## Table of density, formation energy and maximum zone-centre phonon frequency without LO shift for crystals of three elements

Calculations with PET-MAD-S 1.6 in UPET give the density, formation energy and maximum zone-centre phonon frequency without LO shift listed below for 8 crystals of three elements. Unlike the other columns, the mean atomic mass is not calculated but taken from the formula.

| crystal | structure | density (g/cm³) | formation energy (eV/atom) | mean atomic mass (u) | max. phonon at Γ, no LO shift (cm⁻¹) |
|---|---|---|---|---|---|
| LiPF4 | P-43m | 2.4 | -2.17 | 18.98 | 512.2 |
| InCuF4 | C2/m | 5.0 | -2.19 | 42.39 | 484.6 |
| ZrTa3Si4 | Pm | 9.9 | -0.60 | 93.30 | 462.2 |
| Hf3P2S3 | P-62m | 7.4 | -1.32 | 86.70 | 403.3 |
| ZrSnS4 | P-4m2 | 4.2 | -0.93 | 56.36 | 381.9 |
| Cs3Tl2Cl5 | P4/mmm | 5.0 | -1.83 | 98.47 | 168.4 |
| GeSb2Se4 | I-4m2 | 5.7 | -0.12 | 90.29 | 137.8 |
| SnPb2Se3 | Immm | 7.4 | -0.59 | 128.34 | 126.0 |

The maximum zone-centre phonon frequency without LO shift broadly runs against the mean atomic mass: where the mean atomic mass is higher, the maximum zone-centre phonon frequency without LO shift is mostly lower. One exception concerns ZrTa3Si4 and ZrSnS4. The mean atomic mass is higher for ZrTa3Si4 (93.30 u) than for ZrSnS4 (56.36 u), while the maximum zone-centre phonon frequency without LO shift of ZrTa3Si4, at 462.2 cm⁻¹, is higher than that of ZrSnS4, at 381.9 cm⁻¹. Of all crystals listed, LiPF4 has the highest maximum zone-centre phonon frequency without LO shift (512.2 cm⁻¹), while SnPb2Se3 has the lowest (126.0 cm⁻¹).